**Minimum direct gap and mean nearest-neighbour distance in crystals of space group I-42d, calculated values**

Below are 12 crystals of space group I-42d. The columns give their minimum direct gap and mean nearest-neighbour distance. These values come from r2SCAN+D3(BJ)-ATM calculations in the unnamed plane-wave code. The mean atomic mass is not a calculated result. It follows from the formula.

```
crystal  mean atomic mass (u)  minimum direct gap (eV)  mean nearest-neighbour distance (Å)
MgGeN2                  31.24                     3.24                                1.919
MgCdS2                  50.21                     2.75                                2.463
SnO2                    50.24                     2.91                                1.943
MgSiAs2                 50.56                     1.49                                2.415
CuBSe2                  58.07                     1.69                                2.155
MgGeAs2                 61.69                     1.29                                2.473
AlCuSe2                 62.12                     1.57                                2.399
AlCuTe2                 86.43                     1.73                                2.584
InAgSe2                 95.16                     0.41                                2.611
MgCdTe2                 97.98                     2.16                                2.794
InCuTe2                108.39                     0.48                                2.633
AgInTe2                119.47                     0.58                                2.788
```

The largest minimum direct gap belongs to MgGeN2, with 3.24 eV. The smallest belongs to InAgSe2, with 0.41 eV. Crystals with a higher mean atomic mass mostly have a smaller minimum direct gap. This is a tendency, not a strict rule. MgCdTe2 and MgSiAs2 go against this tendency. MgCdTe2 has the higher mean atomic mass, 97.98 u against 50.56 u. Yet its minimum direct gap is larger, 2.16 eV against 1.49 eV. Among the crystals here, 3 contain indium. For these, the minimum direct gap averages 0.49 eV. For all others it averages 2.09 eV.